Here we summarize LDA calculations in Quantum ESPRESSO 7.5 of the band gaps for 9 crystals of space group P2_1/c. Before these calculations, all structures had been relaxed with PBEsol. Only the mean atomic mass is not a calculated result. It is obtained from the chemical formula.

| crystal | band gap (eV) | mean atomic mass (u) |
|---|---|---|
| CaLa2HfO6 | 4.47 | 59.2 |
| NbNO | 1.55 | 41.0 |
| PtI2 | 0.94 | 149.6 |
| RuSbTe | 0.68 | 116.8 |
| MgNiTe4 | 0.00 | 98.9 |
| SrSnO2 | 1.56 | 59.6 |
| NaCO2 | 3.27 | 16.7 |
| BaLa2ZrO6 | 2.31 | 60.2 |
| Pb2P2O7 | 3.72 | 53.5 |

- As a rule, the band gap is smaller where the mean atomic mass is higher, with some exceptions.
- Compare CaLa2HfO6 and NbNO. The mean atomic mass is higher for CaLa2HfO6 (59.2 u against 41.0 u), but the band gap of CaLa2HfO6 is larger (4.47 eV against 1.55 eV), contrary to the trend.
- A second exception is PtI2 against MgNiTe4: PtI2 has the higher mean atomic mass (149.6 u against 98.9 u), yet its band gap of 0.94 eV is larger than the 0.00 eV of MgNiTe4.
- The mean band gap is 2.81 eV for the 6 crystals that contain oxygen and 0.54 eV for all others.
- A similar mean atomic mass does not mean a similar band gap. For CaLa2HfO6 and BaLa2ZrO6 the mean atomic mass is 59.2 u and 60.2 u, but the band gap is 4.47 eV and 2.31 eV.
- The band gap is largest for CaLa2HfO6, with 4.47 eV, and smallest for MgNiTe4, with 0.00 eV.